The table holds the longitudinal speed of sound, Poisson's ratio, transverse speed of sound and Young's modulus of 6 crystals that contain titanium. All values are my own calculations with PBEsol+U, run in the unnamed code.

| crystal | longitudinal speed of sound (km/s) | Poisson's ratio | transverse speed of sound (km/s) | Young's modulus (GPa) |
|---|---|---|---|---|
| BaSrZrTiO6 (F-43m) | 7.3 | 0.254 | 4.20 | 255.2 |
| Ba2ZrTiO6 (P4/mmm) | 7.1 | 0.241 | 4.12 | 261.4 |
| BaSrHfTiO6 (Pmmm) | 6.7 | 0.252 | 3.88 | 260.6 |
| TiSiO4 (F-43m) | 8.9 | 0.397 | 3.70 | 71.6 |
| ZrHfTiGeO8 (P2) | 6.7 | 0.371 | 3.02 | 142.9 |
| HfTiPb2O6 (P4mm) | 4.5 | 0.334 | 2.26 | 124.5 |

There is a tendency for the transverse speed of sound to be higher in crystals whose Young's modulus is higher, but it does not hold for every pair. Compare Ba2ZrTiO6 with BaSrZrTiO6: the first has the higher Young's modulus (261.4 GPa against 255.2 GPa) and still the lower transverse speed of sound (4.12 km/s against 4.20 km/s). I get a mean transverse speed of sound of 4.07 km/s for the 3 crystals that contain barium and 2.99 km/s for the remaining ones.